Computed net spin moment per atom and degree of spin polarisation near the Fermi level across elemental crystals

The table below lists the net spin moment per atom and degree of spin polarisation near the Fermi level of 7 elemental crystals, calculated with rSCAN in Quantum ESPRESSO. Structures used here had been relaxed beforehand with PBEsol.

| crystal | structure | net moment per atom (μB) | degree of spin polarisation (%) |
|---|---|---|---|
| Ni | bcc | 0.61 | 78.6 |
| Ni | hcp | 0.67 | 85.3 |
| Ni | fcc | 0.69 | 79.8 |
| Mn | bcc | 1.23 | 77.8 |
| Co | fcc | 1.85 | 65.9 |
| Co | bcc | 1.91 | 72.1 |
| Fe | bcc | 2.63 | 64.7 |

Where net spin moment per atom is larger, degree of spin polarisation near the Fermi level is usually lower. One exception: Ni (hcp) has the larger net spin moment per atom (0.67 μB against 0.61 μB for Ni (bcc)), yet its degree of spin polarisation near the Fermi level (85.3 %) is higher than that of Ni (bcc) (78.6 %). The 3 crystals that contain nickel have a mean degree of spin polarisation near the Fermi level of 81.2 %. The others average 70.1 %.